Each row gives one of 18 crystals of space group Pmn2_1, with the Debye temperature and shear modulus calculated with PET-OMAD-S in UPET 0.3.1.

| crystal | elastic Debye temperature (K) | shear modulus (GPa) |
|---|---|---|
| Li3SbO4 | 421.8 | 30.79 |
| TiWO5 | 426.6 | 51.79 |
| FeSeS | 562.6 | 111.35 |
| Si2Ge3Sn | 320.6 | 35.60 |
| CuAg2Pb | 181.3 | 22.45 |
| Ga2AsP | 347.4 | 40.49 |
| ZnCu2PbS4 | 249.0 | 22.27 |
| Pt2SiGe | 285.2 | 59.35 |
| InPd2As | 249.9 | 35.79 |
| RuTeSe | 327.3 | 60.70 |
| Pt2SiSn | 259.5 | 52.10 |
| Cu2BiSbS4 | 251.5 | 25.35 |
| InCuAg2 | 211.7 | 25.54 |
| InPt2As | 209.0 | 35.62 |
| In2AsP | 253.8 | 27.12 |
| LuHO2 | 409.2 | 59.59 |
| Al2AsP | 423.5 | 38.83 |
| LaLu2ScS6 | 256.4 | 25.42 |

The Debye temperature ranges from 181.3 K for CuAg2Pb to 562.6 K for FeSeS. As a rule, the Debye temperature is higher where the shear modulus is higher, with some exceptions. Compared with Li3SbO4, Pt2SiSn has the higher shear modulus (52.10 GPa against 30.79 GPa) and still the lower Debye temperature (259.5 K against 421.8 K). The shear modulus hardly separates TiWO5 from Pt2SiSn (51.79 GPa against 52.10 GPa), while the Debye temperature does (426.6 K against 259.5 K). In the series Al2AsP 423.5 K, Ga2AsP 347.4 K, In2AsP 253.8 K, one element moves down its group and the Debye temperature falls at each step.

Such calculations leave open whether all of these crystals can be made. Several are known only on paper.